Table of effective hole mass, heat capacity at 300 K, effective electron mass and elastic constant C12 for crystals of two elements

The following 9 crystals of two elements were calculated with PBEsol in Quantum ESPRESSO 7.5, and the table gives their effective hole mass, heat capacity at 300 K, effective electron mass and elastic constant C12.

```
crystal	hole mass (mₑ)	isobaric heat capacity at 300 K (J/(K·mol of atoms))	electron mass (mₑ)	C12 (GPa)
SrH2 (fluorite)	0.32	14.16	0.47	21
SiO2 (rutile)	1.23	14.18	0.44	197
CdF2 (fluorite)	2.76	23.24	0.37	72
BaSe3 (P-42_1m)	0.71	24.86	0.36	34
GeC (zinc blende)	0.34	16.51	0.32	114
GaP (wurtzite)	0.26	21.87	0.18	54
CuI (wurtzite)	0.43	24.63	0.14	41
CuBr (wurtzite)	0.41	24.34	0.12	49
Na3Sb (P6_3/mmc)	0.19	24.86	0.07	15
```

In general, the heat capacity at 300 K is lower where the effective electron mass is larger. The relation is a tendency, not a rule. BaSe3 and CuBr do not follow this tendency. BaSe3 has the larger effective electron mass (0.36 mₑ against 0.12 mₑ), but its heat capacity at 300 K (24.86 J/(K·mol of atoms)) is higher than that of CuBr (24.34 J/(K·mol of atoms)). A further exception is CdF2. Its effective electron mass is larger than that of GeC (0.37 mₑ against 0.32 mₑ), yet its heat capacity at 300 K is higher (23.24 J/(K·mol of atoms) against 16.51 J/(K·mol of atoms)).